The table holds calculated mean nearest-neighbour distance and Debye temperature. It covers 14 crystals of space group P-3m1. The method is PBEsol, and the program is VASP. Unlike the other columns, the mean atomic mass needs no calculation. It is fixed by the formula.

| crystal | mean nearest-neighbour distance (Å) | mean atomic mass (u) | elastic Debye temperature (K) |
|---|---|---|---|
| GaAu2BiO4 | 2.0741 | 92.08 | 225.2 |
| Ti3C2N | 2.1215 | 30.27 | 978.5 |
| HfW2C3 | 2.1936 | 97.03 | 534.0 |
| TaNb2C3 | 2.2169 | 67.13 | 695.9 |
| Hf3C2N | 2.2672 | 95.58 | 562.9 |
| Zr3C2N | 2.3015 | 51.95 | 729.3 |
| FeNiSe2 | 2.4193 | 68.12 | 324.4 |
| Co2Cu | 2.4347 | 60.47 | 475.3 |
| Al3Co2Ir | 2.4648 | 65.17 | 510.1 |
| Ga3NiRu2 | 2.5276 | 78.33 | 422.7 |
| PdRu | 2.6490 | 103.75 | 383.7 |
| Cd3Se2S | 2.7698 | 87.87 | 260.8 |
| Y3CuAu2 | 2.9902 | 120.70 | 233.4 |
| BaSr2Hg3 | 3.4011 | 152.39 | 151.0 |

A higher Debye temperature tends to go with a lower mean atomic mass. HfW2C3 and FeNiSe2 are one exception to this. The Debye temperature of HfW2C3 is higher (534.0 K against 324.4 K). Its mean atomic mass is higher (97.03 u against 68.12 u). The Debye temperature ranges from 151.0 K for BaSr2Hg3 to 978.5 K for Ti3C2N. In Ti3C2N 978.5 K, Zr3C2N 729.3 K, Hf3C2N 562.9 K, one element goes down its group of the periodic table. The Debye temperature decreases steadily along the series.